We calculated the net spin moment per atom outside the frozen 4f shells and volume per atom for 14 crystals that contain manganese, using PBE in VASP, and collected the results in the table that follows. The mean atomic mass is just the formula worked out, not something the calculations produce.

| crystal | structure | net moment per atom, without frozen 4f (μB) | mean atomic mass (u) | volume per atom (Å³) |
|---|---|---|---|---|
| Er4MnS7 | Cm | 0.000 | 79.0 | 21.48 |
| TbMn6P4 | P-6m2 | 0.740 | 55.7 | 12.64 |
| NdMnAl9 | P6_3/mmc | 0.000 | 40.2 | 17.81 |
| Tm2Mn3Zn3Sn3 | Amm2 | 0.000 | 95.9 | 20.17 |
| Nd3MnAlS7 | P6_3 | 0.000 | 61.6 | 22.21 |
| TmVMn4Fe7 | Imm2 | 1.027 | 63.9 | 12.36 |
| SrErMn10 | Pmmm | 0.170 | 67.0 | 15.59 |
| TmMn6GaGe5 | P6mm | 0.871 | 71.6 | 14.46 |
| DyMnZn4 | Pmma | 0.000 | 79.8 | 17.61 |
| Ho2Mn3B6 | Cmmm | 0.000 | 50.9 | 10.76 |
| La2TmMn9Ga6 | P6/mmm | 0.385 | 75.5 | 17.20 |
| Dy2MnRu | P3c1 | 0.000 | 120.3 | 22.09 |
| LaSmMn10 | Immm | 0.619 | 69.9 | 15.94 |
| Pr5Mg4Mn2 | Pbam | 0.000 | 82.9 | 27.60 |

If you run down the column, Pr5Mg4Mn2 has the largest volume per atom at 27.60 Å³, and Ho2Mn3B6 has the smallest at 10.76 Å³. On the whole, the larger the volume per atom, the smaller the net spin moment per atom outside the frozen 4f shells, as a rule rather than without fail. An exception is La2TmMn9Ga6: its volume per atom is larger than that of Ho2Mn3B6 (17.20 Å³ against 10.76 Å³), yet its net spin moment per atom outside the frozen 4f shells is larger (0.385 μB against 0.000 μB).